**Calculated density and lattice parameter a for crystals with the antifluorite structure**

The density and lattice parameter a shown here for 8 crystals with the antifluorite structure come from RPBE calculations run in VASP 6.6.1. Unlike the other columns, the mean atomic mass comes directly from the formula.

```json
[
  {"crystal": "Li2S", "density (g/cm³)": 1.6, "mean atomic mass (u)": 15.31, "a (Å)": 5.773},
  {"crystal": "K2S", "density (g/cm³)": 1.6, "mean atomic mass (u)": 36.75, "a (Å)": 7.629},
  {"crystal": "Li2O", "density (g/cm³)": 1.9, "mean atomic mass (u)": 9.96, "a (Å)": 4.688},
  {"crystal": "Mg2Si", "density (g/cm³)": 1.9, "mean atomic mass (u)": 25.56, "a (Å)": 6.411},
  {"crystal": "Li2Se", "density (g/cm³)": 2.7, "mean atomic mass (u)": 30.95, "a (Å)": 6.080},
  {"crystal": "Sc2C", "density (g/cm³)": 3.7, "mean atomic mass (u)": 33.97, "a (Å)": 5.699},
  {"crystal": "Al2Au", "density (g/cm³)": 7.4, "mean atomic mass (u)": 83.64, "a (Å)": 6.093},
  {"crystal": "In2Au", "density (g/cm³)": 9.1, "mean atomic mass (u)": 142.20, "a (Å)": 6.785}
]
```

Of all entries, K2S has the largest lattice parameter a, at 7.629 Å, and Li2O the smallest, at 4.688 Å. As a rule, a larger lattice parameter a goes with a higher mean atomic mass in this table, though not in every case. Against the tendency, Mg2Si has a larger lattice parameter a than Sc2C (6.411 Å against 5.699 Å) and still a mean atomic mass that is lower, 25.56 u against 33.97 u. Lattice parameter a averages 5.514 Å among the 3 crystals that contain lithium and 6.523 Å among the others. Down the group, with all else equal, the lattice parameter a rises step by step: Li2O 4.688 Å, Li2S 5.773 Å, Li2Se 6.080 Å.